### Crystals that contain manganese: maximum atomic spin moment and volume per atom

Below are the maximum atomic spin moment and volume per atom of 15 crystals that contain manganese. They come from PBE+U calculations in VASP. The column for mean atomic mass is derived from the formula rather than calculated.

<table>
<tr><th>crystal</th><th>max. spin moment of an atom (μB)</th><th>volume per atom (Å³)</th><th>mean atomic mass (u)</th></tr>
<tr><td>Li2V3MnO10 (Pm)</td><td>2.98</td><td>12.55</td><td>24</td></tr>
<tr><td>MnTl5F9 (Pmc2_1)</td><td>3.00</td><td>20.19</td><td>83</td></tr>
<tr><td>BaSrMn2O6 (P6_3/mmc)</td><td>3.02</td><td>12.69</td><td>43</td></tr>
<tr><td>Mn4Bi2O11 (C2/m)</td><td>3.05</td><td>11.50</td><td>48</td></tr>
<tr><td>Na2Ti7Mn2O19 (C2/m)</td><td>3.06</td><td>11.74</td><td>26</td></tr>
<tr><td>Li4MnCrO6 (C2/c)</td><td>3.10</td><td>8.67</td><td>19</td></tr>
<tr><td>Na4Mn5O12 (P-3)</td><td>3.33</td><td>10.81</td><td>27</td></tr>
<tr><td>Ca2Mn2O5 (Pbam)</td><td>3.81</td><td>12.07</td><td>30</td></tr>
<tr><td>Cs3VMn2O6 (P-1)</td><td>3.82</td><td>20.34</td><td>55</td></tr>
<tr><td>LiMnNiF6 (C2/c)</td><td>3.87</td><td>10.96</td><td>26</td></tr>
<tr><td>NaLiMn2O4 (Imma)</td><td>4.28</td><td>10.21</td><td>25</td></tr>
<tr><td>NaMnTlO2 (P2_1/c)</td><td>4.50</td><td>16.32</td><td>63</td></tr>
<tr><td>MnNi7O8 (Fm-3m)</td><td>4.55</td><td>9.58</td><td>37</td></tr>
<tr><td>Mn11NiO16 (P2)</td><td>4.56</td><td>11.65</td><td>33</td></tr>
<tr><td>Gd2Mn3Cu9P7 (Pm)</td><td>6.88</td><td>14.28</td><td>60</td></tr>
</table>

The volume per atom is largest for Cs3VMn2O6, at 20.34 Å³, and smallest for Li4MnCrO6, at 8.67 Å³. In most cases, a higher mean atomic mass goes with a larger volume per atom. Compare MnNi7O8 with Li2V3MnO10. The mean atomic mass of MnNi7O8 is higher, at 37 u against 24 u. But its volume per atom is smaller, at 9.58 Å³ against 12.55 Å³. The 4 crystals that contain lithium have a mean volume per atom of 10.60 Å³. The others have a mean of 13.74 Å³.